### Density, formation energy and mean nearest-neighbour distance of crystals that contain antimony

Calculations with LDA in SIESTA 5.4.2 were carried out for 6 crystals that contain antimony. The table lists the resulting density, formation energy and mean nearest-neighbour distance. Unlike the other columns, the mean atomic mass came directly from the composition.

| crystal | density (g/cm³) | mean atomic mass (u) | formation energy (eV/atom) | mean nearest-neighbour distance (Å) |
|---|---|---|---|---|
| B3SbN2 (C2/m) | 4.545 | 30.4 | −0.60 | 1.6105 |
| VSbC2 (R3m) | 5.098 | 49.2 | 0.86 | 1.9884 |
| Ga4Sb3As (Cm) | 5.591 | 89.9 | −0.16 | 2.5419 |
| AgSbPCl (Amm2) | 5.954 | 74.0 | −0.23 | 2.5939 |
| GaIn2BiSb2 (Imm2) | 6.291 | 125.3 | −0.03 | 2.7517 |
| InAlSb2 (R-3m) | 6.383 | 96.3 | −0.02 | 2.8810 |

The upper end of the density range was 6.383 g/cm³, for InAlSb2. The lower end was 4.545 g/cm³, for B3SbN2. The order of the entries by density was identical to their order by mean nearest-neighbour distance.